A table of minimum direct gap and volume per atom for crystals of three elements

Collected here are 10 crystals of three elements together with their minimum direct gap and volume per atom, as calculated in Quantum ESPRESSO with PBEsol. The mean atomic mass in the table is not a result of the calculations but follows directly from the formula.

\begin{tabular}{lrrr}
\hline
crystal & minimum direct gap (eV) & mean atomic mass (u) & volume per atom (Å³) \\
\hline
RbCaI3 (Pnma) & 3.4 & 101.25 & 40.30 \\
Sr2PH (P3m1) & 1.5 & 51.81 & 28.57 \\
CsAgO (I4/mmm) & 1.4 & 85.59 & 26.11 \\
Cd3Hg2S5 (I-4m2) & 0.2 & 89.87 & 25.08 \\
MgGeP2 (I-42d) & 1.3 & 39.72 & 21.90 \\
CaTlF3 (cubic perovskite) & 4.3 & 60.29 & 17.29 \\
PNO (Cc) & 5.5 & 20.33 & 12.72 \\
NaNbO3 (cubic perovskite) & 2.4 & 32.78 & 12.24 \\
Sc2InN3 (P4/mmm) & 0.3 & 41.13 & 11.63 \\
ZnBe2H6 (C222) & 5.3 & 9.94 & 9.67 \\
\hline
\end{tabular}

On the whole, the volume per atom is larger where the mean atomic mass is higher, although the rule is not strict. Not every pair fits, however. Compared with Sr2PH, Cd3Hg2S5 has the higher mean atomic mass, 89.87 u against 51.81 u, and still its volume per atom of 25.08 Å³ is smaller than the 28.57 Å³ of Sr2PH. Sc2InN3 and PNO also go against the tendency. With 41.13 u for Sc2InN3 and 20.33 u for PNO, Sc2InN3 has the higher mean atomic mass, and yet its volume per atom of 11.63 Å³ is smaller than that of PNO at 12.72 Å³. The largest volume per atom belongs to RbCaI3 (40.30 Å³) and the smallest to ZnBe2H6 (9.67 Å³).